# Results for iron-doped crystals that contain oxygen: maximum gap near the Fermi level and maximum atomic spin moment

For 6 iron-doped crystals that contain oxygen, we calculated the maximum gap near the Fermi level and maximum atomic spin moment with HSE06, using VASP. The results are collected in the table. For the structure relaxation, r2SCAN was used, which is not the method behind the values shown here.

| crystal | crystal structure | defect | max. gap near the Fermi level (eV) | max. spin moment of an atom (μB) |
|---|---|---|---|---|
| WO3 | P4/ncc | Fe-doped, cell of 32 atoms | 0.9 | 2.1 |
| ScNbSi2O8 | I-4m2 | Fe-doped, cell of 36 atoms | 2.2 | 3.4 |
| MgMnO2 | C2/m | Fe-doped, cell of 32 atoms | 3.3 | 4.5 |
| LiO | P6_3/mmc | Fe-doped, cell of 72 atoms | 1.6 | 0.6 |
| GeO2 | P4_12_12 | Fe-doped, cell of 24 atoms | 2.4 | 3.4 |
| BaSnO3 | cubic perovskite | Fe-doped, cell of 40 atoms | 1.9 | 3.8 |

The maximum gap near the Fermi level ranges from 0.9 eV for Fe-doped WO3 to 3.3 eV for Fe-doped MgMnO2. Crystals with a larger maximum atomic spin moment tend to have a larger maximum gap near the Fermi level as well. Fe-doped BaSnO3 and Fe-doped GeO2 go against this tendency. The maximum atomic spin moment is 3.8 μB for Fe-doped BaSnO3 and 3.4 μB for Fe-doped GeO2, so it is larger for Fe-doped BaSnO3, but the maximum gap near the Fermi level of Fe-doped BaSnO3 is smaller: 1.9 eV compared with 2.4 eV.